**Calculated ionisation energy, electron affinity and band gap for films with (100) faces**

The data cover 9 films with (100) faces. For each one the table gives the ionisation energy, electron affinity and band gap. We calculated them with RPBE, using SIESTA. The crystal structures were relaxed with PBE before these calculations.

| crystal | crystal structure | film | ionisation energy (eV) | electron affinity (eV) | band gap (eV) |
|---|---|---|---|---|---|
| SnSiO4(100) | P-42_1m | 4.5 Å | 7.7 | 5.14 | 2.6 |
| LiGeBO4(100) | I-4 | 11.4 Å | 7.0 | 3.51 | 3.5 |
| YTaO4(100) | P2_1 | 10.3 Å | 6.4 | 3.31 | 3.1 |
| Al4GaAs5(100) | Imm2 | 4.1 Å | 5.4 | 3.36 | 2.0 |
| Al5As4P(100) | Imm2 | 6.0 Å | 5.1 | 4.83 | 0.3 |
| In5AsP4(100) | Imm2 | 6.4 Å | 4.9 | 4.19 | 0.8 |
| Ga2InAs3(100) | I-4m2 | 6.2 Å | 4.7 | 4.32 | 0.4 |
| Ge5C(100) | Imm2 | 3.8 Å | 4.6 | 3.84 | 0.7 |
| KMgAs(100) | P4/nmm | 4.6 Å | 2.3 | 0.77 | 1.5 |

In most cases, the ionisation energy is higher where the band gap is larger. This is a tendency, not a rule. One exception is KMgAs(100). It has a larger band gap than Al5As4P(100) (1.5 eV against 0.3 eV), but its ionisation energy is lower (2.3 eV against 5.1 eV). LiGeBO4(100) has the largest band gap in the table, 3.5 eV. Al5As4P(100) has the smallest band gap, 0.3 eV.